Results for crystals that contain palladium (Poisson's ratio, Debye temperature, longitudinal speed of sound and maximum zone-centre phonon frequency without LO shift)

I calculated the Poisson's ratio, Debye temperature, longitudinal speed of sound and maximum zone-centre phonon frequency without LO shift of 8 crystals that contain palladium with SevenNet-0, using SevenNet 0.13.0, and the values are collected in the table below.

| crystal | structure | Poisson's ratio | elastic Debye temperature (K) | longitudinal speed of sound (km/s) | max. phonon at Γ, no LO shift (cm⁻¹) |
|---|---|---|---|---|---|
| Co3Pd2 | C2/m | 0.393 | 282.98 | 4.71 | 219.39 |
| FeCoNiPd | Pmmm | 0.343 | 329.55 | 4.65 | 223.77 |
| Pd2SiGe | Pmn2_1 | 0.410 | 234.00 | 4.44 | 318.11 |
| FeCoAuPd | Pmmm | 0.374 | 262.73 | 4.23 | 168.39 |
| NiCuPdSb | Pmmm | 0.435 | 187.05 | 4.02 | 180.52 |
| CuAgPdSn | Pm | 0.421 | 175.47 | 3.60 | 172.18 |
| PdRuGe2 | P2_1 | 0.413 | 183.85 | 3.50 | 244.53 |
| CsRbPdIBr5 | Imm2 | 0.376 | 77.83 | 1.73 | 195.55 |

The spread in longitudinal speed of sound is set by Co3Pd2, at 4.71 km/s, and CsRbPdIBr5, at 1.73 km/s. Where the longitudinal speed of sound is higher, the Debye temperature is mostly higher as well.

Co3Pd2 and FeCoNiPd don't fit the trend. Although Co3Pd2 has the higher longitudinal speed of sound (4.71 km/s versus 4.65 km/s), its Debye temperature is lower: 282.98 K against 329.55 K. I averaged the longitudinal speed of sound separately: 4.53 km/s for the 3 crystals that contain cobalt, and 3.46 km/s for the rest.